Results for sheets that contain zirconium: electron affinity, ionisation energy, energy above the bulk and minimum direct gap

The table lists the electron affinity, ionisation energy, energy above the bulk and minimum direct gap of 13 sheets that contain zirconium, which we calculate with r2SCAN+D3(BJ) in GPAW 26.7.0.

| crystal | form | electron affinity (eV) | ionisation energy (eV) | energy above the bulk (J/m²) | minimum direct gap (eV) |
|---|---|---|---|---|---|
| ZrBrN | 2 layers | 4.5 | 6.7 | 0.242 | 2.3 |
| ZrSe3 | single layer | 4.8 | 5.6 | 0.365 | 1.0 |
| ZrS3 | single layer | 4.8 | 6.3 | 0.360 | 1.5 |
| ZrHf3Se8 | single layer | 5.0 | 5.9 | 0.341 | 0.9 |
| ZrHf2Se2S4 | 2 layers | 5.1 | 6.3 | 0.342 | 1.2 |
| ZrHfSe3S | single layer | 5.2 | 6.1 | 0.332 | 1.0 |
| Zr3Se2S4 | 2 layers | 5.3 | 6.5 | 0.343 | 1.6 |
| ZrHfSn2S8 | single layer | 5.3 | 7.0 | 0.298 | 1.9 |
| Zr2PtSnS8 | 2 layers | 5.4 | 6.8 | 0.319 | 1.4 |
| ZrPtSn2Se8 | single layer | 5.5 | 6.1 | 0.306 | 0.7 |
| ZrSn2S6 | 2 layers | 5.7 | 7.0 | 0.300 | 1.7 |
| ZrSn3S8 | single layer | 5.8 | 7.0 | 0.295 | 1.6 |
| ZrSnS4 | 3 layers | 6.4 | 6.9 | 0.315 | 1.2 |

The ionisation energy and the minimum direct gap tend to move together: where the ionisation energy is higher, the minimum direct gap is usually larger too. ZrSn3S8 departs from this tendency. Its ionisation energy is higher than that of ZrBrN (7.0 eV against 6.7 eV), but its minimum direct gap is smaller (1.6 eV against 2.3 eV). The mean ionisation energy is 6.1 eV among the 6 crystals that contain selenium and 6.8 eV among the others.